Crystals of space group P4mm: elastic constant C33 and elastic constant C44

The table lists the elastic constant C33 and elastic constant C44 of 10 crystals of space group P4mm, calculated with PET-OMat-S in UPET 0.3.1. Mean atomic masses are derived from the formulae and do not result from the calculations.

<table>
<tr><th>crystal</th><th>C33 (GPa)</th><th>mean atomic mass (u)</th><th>C44 (GPa)</th></tr>
<tr><td>KNaLi2Se2</td><td>23</td><td>39</td><td>13.1</td></tr>
<tr><td>BaTiAl4Au4</td><td>89</td><td>108</td><td>1.1</td></tr>
<tr><td>Sr2SnSbP2</td><td>102</td><td>80</td><td>14.8</td></tr>
<tr><td>Cd3CoAgPd3</td><td>120</td><td>103</td><td>42.8</td></tr>
<tr><td>Ti2Ta2Al5Ni</td><td>171</td><td>65</td><td>112.3</td></tr>
<tr><td>Mn2Ni3Cu3</td><td>187</td><td>60</td><td>98.1</td></tr>
<tr><td>Ti5Al10Mo</td><td>190</td><td>38</td><td>92.3</td></tr>
<tr><td>FeNi4Pd2Pt</td><td>225</td><td>87</td><td>104.5</td></tr>
<tr><td>AlGaNi2Cu2Ru2</td><td>233</td><td>68</td><td>113.2</td></tr>
<tr><td>NbRu2Mo</td><td>268</td><td>98</td><td>64.6</td></tr>
</table>

NbRu2Mo has the highest elastic constant C33 in the table (268 GPa), and KNaLi2Se2 has the lowest elastic constant C33 (23 GPa). A higher elastic constant C44 is mostly accompanied by a higher elastic constant C33. Compared with NbRu2Mo, Ti2Ta2Al5Ni has a higher elastic constant C44 (112.3 GPa against 64.6 GPa), while its elastic constant C33 is lower (171 GPa against 268 GPa). Crystals that contain nickel (4 in total) show a mean elastic constant C33 of 204 GPa, compared with 132 GPa for the others.